The table summarizes the band gap, ionisation energy and electron affinity computed for 9 films with (110) faces, using the PBEsol method as implemented in VASP 6.6.1.

```
crystal,crystal structure,film,band gap (eV),ionisation energy (eV),electron affinity (eV)
Si3Ge(110),Cmcm,"19.0 Å, H-capped",0.62,4.569,3.9
NaC(110),I4_1/acd,4.8 Å,3.80,4.639,0.8
Si2N2O(110),–,"9 Å, N at the surface",3.62,6.742,3.1
HfCu2Se3(110),C2/m,3.7 Å,1.02,5.441,4.4
C(110),diamond,"16.4 Å, H-capped",2.01,2.964,1.0
CsBr(110),CsCl type,12.0 Å,3.96,5.234,1.3
GaAlP2(110),I-42d,9.6 Å,0.89,5.527,4.6
SiC(110),zinc blende,"20.0 Å, H-capped",1.41,5.047,3.6
VGaS4(110),Cmcm,11.3 Å,0.72,4.534,3.8
```

The band gaps range from 0.62 eV for Si3Ge(110) to 3.96 eV for CsBr(110). A broad inverse correlation between electron affinity and band gap is observed, with a larger electron affinity mostly going together with a smaller band gap. An exception is provided by HfCu2Se3(110) and VGaS4(110): HfCu2Se3(110) has the larger electron affinity (4.4 eV against 3.8 eV), yet its band gap is larger (1.02 eV against 0.72 eV).